So far I have finished 12 crystals of space group Amm2 that contain oxygen. The table shows their band gap, density and effective electron mass, all calculated with r2SCAN+rVV10 in the unnamed plane-wave code.

| crystal | band gap (eV) | density (g/cm³) | electron mass (mₑ) |
|---|---|---|---|
| Li12Ga4SO11 | 2.220 | 3.2 | 0.53 |
| MgZnCd2S2O2 | 1.615 | 4.6 | 0.20 |
| SrNb6O16 | 2.204 | 5.1 | 0.61 |
| MgZnCd2O4 | 0.923 | 5.5 | 0.20 |
| Sr2ZrGeO6 | 3.176 | 5.7 | 0.37 |
| Nb6PbO16 | 2.083 | 5.7 | 0.60 |
| Sr3PbO4 | 2.212 | 6.5 | 0.89 |
| Y3BiSe2O4 | 2.189 | 6.6 | 0.91 |
| Hf3Ge3N4O6 | 1.471 | 7.6 | 0.34 |
| NbPb2BiO6 | 1.855 | 8.2 | 0.56 |
| ZrGePb2O6 | 3.027 | 8.3 | 0.39 |
| TaPb2BiO6 | 1.784 | 9.1 | 0.53 |

Among these results, Li12Ga4SO11 has the lowest density (3.2 g/cm³) and TaPb2BiO6 the highest density (9.1 g/cm³). As far as these results go, there is no clear link between density and effective electron mass. I split the table: the mean density is 8.0 g/cm³ for the 3 crystals that contain bismuth and 5.8 g/cm³ for the remaining ones.